# Crystals of space group P2 that contain oxygen with their computed minimum optical phonon frequency, lattice parameter a and lattice parameter b

Listed are 8 crystals of space group P2 that contain oxygen together with their minimum optical phonon frequency, lattice parameter a and lattice parameter b. The numbers come from calculations with r2SCAN, run in the unnamed code.

```
crystal    min. optical phonon at Γ (cm⁻¹)  a (Å)  b (Å)
Sc2TaNbO8                            128.2  4.814  5.689
TaNbGa2O8                            127.5  4.603  5.575
ZrTi3O8                              122.3  4.669  5.563
TaNbIn2O8                            114.5  4.850  5.798
SiGeO4                                65.2  5.529  4.951
SnSiO4                                64.7  5.733  5.265
TaNbBi2O8                             55.2  5.268  5.651
HfSiO4                                47.9  5.850  5.544
```

Of all entries, Sc2TaNbO8 has the highest minimum optical phonon frequency (128.2 cm⁻¹) and HfSiO4 has the lowest minimum optical phonon frequency (47.9 cm⁻¹). Crystals with a larger lattice parameter a tend to have a lower minimum optical phonon frequency, though the trend has exceptions. Sc2TaNbO8 runs against this trend. Its lattice parameter a is larger than that of TaNbGa2O8 (4.814 Å against 4.603 Å), yet its minimum optical phonon frequency is higher (128.2 cm⁻¹ against 127.5 cm⁻¹). For the 3 entries that contain silicon, the minimum optical phonon frequency averages 59.3 cm⁻¹. For all other entries the average is 109.5 cm⁻¹.